We calculated the distance to the site's neighbours and change in volume per atom of 15 point defects in crystals that contain sulfur with PET-MAD-S 1.6 in UPET 0.3.1 and list the results below.

```
crystal	crystal structure	defect	mean distance to neighbours (Å)	change in volume (%)
Sn2Pb5Se3S4	C2	P-doped, cell of 28 atoms	2.89	0.014
NaYS2	R-3m	Mg-doped, cell of 28 atoms	2.75	-3.320
Zn6Te5S	Cm	Cd-doped, cell of 36 atoms	2.79	1.208
Ti4TeS3	P-6m2	6.25% W	2.46	1.259
Ag3AsS4	P-43m	Ge-doped, cell of 32 atoms	2.23	-0.416
Cd3HgSe2S2	Pmm2	P-doped, cell of 32 atoms	2.47	-0.615
Cd5HgSe4S2	P3m1	5% In	2.59	0.211
ZnCd2Hg3Te3S3	Cm	P-doped, cell of 36 atoms	2.32	-0.197
Sn4Se5S3	Cm	N-doped, cell of 24 atoms	2.14	-2.882
MgCd4Te4S	Cm	As-doped, cell of 50 atoms	2.56	-0.899
BaTaS3	P6_3/mmc	16.7% Nb	2.50	0.040
Li2In2SeS3	C2	25% Sn	2.54	2.163
Hg4Se3S	P3m1	P-doped, cell of 32 atoms	2.46	-0.219
KZrCuS3	Cmcm	Pb-doped, cell of 36 atoms	2.66	4.277
Pb5TeSeS3	R3m	In-doped, cell of 40 atoms	2.75	-0.739
```

Between the change in volume per atom and the distance to the site's neighbours of these crystals there is no clear connection.